# Calculated minimum direct gap and longitudinal speed of sound of crystals that contain bismuth

The table lists minimum direct gap and longitudinal speed of sound for 13 crystals that contain bismuth. All values were calculated with PBEsol in GPAW 26.7.0.

| crystal | minimum direct gap (eV) | longitudinal speed of sound (km/s) |
|---|---|---|
| Sr2BiSbO6 (C2/m) | 2.7 | 5.298 |
| HfCoBi (half-Heusler) | 1.5 | 4.283 |
| BiCN2F (Cmcm) | 1.5 | 4.339 |
| RbBiTe2 (R-3m) | 1.2 | 2.810 |
| AgBi2S3Br (P2_1/m) | 1.2 | 3.402 |
| ScNiBi (half-Heusler) | 1.1 | 4.550 |
| LiBiTe2 (R-3m) | 1.0 | 3.013 |
| Li9BiSb2 (Immm) | 0.7 | 4.083 |
| LiBiPCl (Pmn2_1) | 0.6 | 3.301 |
| LiMgBi (half-Heusler) | 0.6 | 3.529 |
| KMgBi (P4/nmm) | 0.5 | 2.955 |
| Al2InBiP2 (Cm) | 0.5 | 4.716 |
| Sr6BiSbN2 (Fm-3m) | 0.2 | 4.393 |

Sorting the table by longitudinal speed of sound leaves the minimum direct gap without any clear pattern. Split by whether they contain antimony, the crystals differ in mean longitudinal speed of sound: 4.591 km/s for those 3, 3.690 km/s for the others.

BiCN2F and Sr6BiSbN2 have nearly the same longitudinal speed of sound, 4.339 km/s and 4.393 km/s, but clearly different minimum direct gaps, 1.5 eV and 0.2 eV. Longitudinal speed of sound ranges from 2.810 km/s for RbBiTe2 up to 5.298 km/s for Sr2BiSbO6. Not every crystal listed is known to be makeable. Calculations of this kind cannot decide that, and some exist only on paper.